This entry collects maximum atomic spin moments of 11 crystals that contain oxygen. We calculated everything with LDA, using GPAW. The crystal structures were relaxed beforehand with PBEsol. The mean atomic mass doesn't depend on the calculations at all. It follows from the formula.

\begin{tabular}{lrrr}
\hline
crystal & structure & max. spin moment of an atom (μB) & mean atomic mass (u) \\
\hline
TiNbV2O8 & Immm & 1.208 & 30.89 \\
ZrHfWMoO8 & P2 & 1.874 & 56.46 \\
TiV2WO8 & Pm & 1.355 & 38.47 \\
Lu2YTiO6 & R32 & 0.684 & 58.27 \\
HfTiNb2O8 & Cmm2 & 0.000 & 45.01 \\
Sr2NiMoO6 & Fm-3m & 1.565 & 42.59 \\
ZrHfTiMoO8 & P2 & 1.290 & 45.13 \\
Hf3VO8 & C222 & 0.927 & 59.53 \\
NaCeTi2O6 & Fm-3m & 0.832 & 35.48 \\
TaNbV2O8 & Pmm2 & 1.480 & 41.98 \\
HfTi2VO8 & P2 & 0.806 & 37.76 \\
\hline
\end{tabular}

The maximum atomic spin moment runs from 0.000 μB for HfTiNb2O8 up to 1.874 μB for ZrHfWMoO8. Mean atomic mass and maximum atomic spin moment look unrelated in this set, at least as far as we can tell from the table.